Below are the elastic constant C13 and elastic constant C11 of 9 crystals that contain germanium. All values come from calculations with MACE-MPA-0 in MACE 0.3.16.

\begin{tabular}{lrrr}
\hline
crystal & structure & C13 (GPa) & C11 (GPa) \\
\hline
CoIrGe & P6\_3/mmc & 187 & 378 \\
Pd2Ru2SiGe & P-6m2 & 183 & 256 \\
Pd5Ru2Si2Ge2 & P3m1 & 125 & 231 \\
TaNiGe & P4/nmm & 125 & 136 \\
HfNiGe5 & P4/mmm & 63 & 116 \\
YMn6Si2Ge2Sn2 & P6/mmm & 58 & 199 \\
CaSi2Ge2 & P-3m1 & 39 & 69 \\
Ge7Sn & P3m1 & 37 & 115 \\
Ge4Te3S & R3m & 26 & 67 \\
\hline
\end{tabular}

The elastic constant C11 and the elastic constant C13 tend to rise together: crystals with a higher elastic constant C11 mostly show a higher elastic constant C13. With an elastic constant C11 of 199 GPa, YMn6Si2Ge2Sn2 exceeds TaNiGe (136 GPa) in this respect, yet the elastic constant C13 of YMn6Si2Ge2Sn2, 58 GPa, is lower than that of TaNiGe, 125 GPa. The elastic constant C13 ranges from 26 GPa for Ge4Te3S to 187 GPa for CoIrGe.

Whether every one of these crystals can actually be made is not something these calculations can show. Some of them exist only on paper.